For 9 crystals that contain sodium, the table gives the longitudinal speed of sound and volume per atom that PBEsol calculations in GPAW yield.

| crystal | longitudinal speed of sound (km/s) | volume per atom (Å³) |
|---|---|---|
| Cs2NaInCl6 (Fm-3m) | 3.290 | 28.8 |
| NaBeBi (P6_3/mmc) | 3.337 | 24.3 |
| Na3Sb (P6_3/mmc) | 3.708 | 28.8 |
| Na2Zn2SeC (P4mm) | 3.730 | 17.2 |
| NaGaS2 (I-42d) | 4.195 | 22.8 |
| KNaCl2 (P4/mmm) | 4.257 | 26.5 |
| NaSnN (P6_3mc) | 4.546 | 17.2 |
| KNaH2 (P4/mmm) | 5.047 | 18.0 |
| Na3LiH4 (Pm-3m) | 6.619 | 12.4 |

Crystals with a higher longitudinal speed of sound mostly have a smaller volume per atom. KNaCl2 runs against this tendency: its longitudinal speed of sound is higher than that of Na2Zn2SeC (4.257 km/s against 3.730 km/s), yet its volume per atom is larger (26.5 Å³ against 17.2 Å³). The lowest longitudinal speed of sound belongs to Cs2NaInCl6 (3.290 km/s), the highest longitudinal speed of sound to Na3LiH4 (6.619 km/s).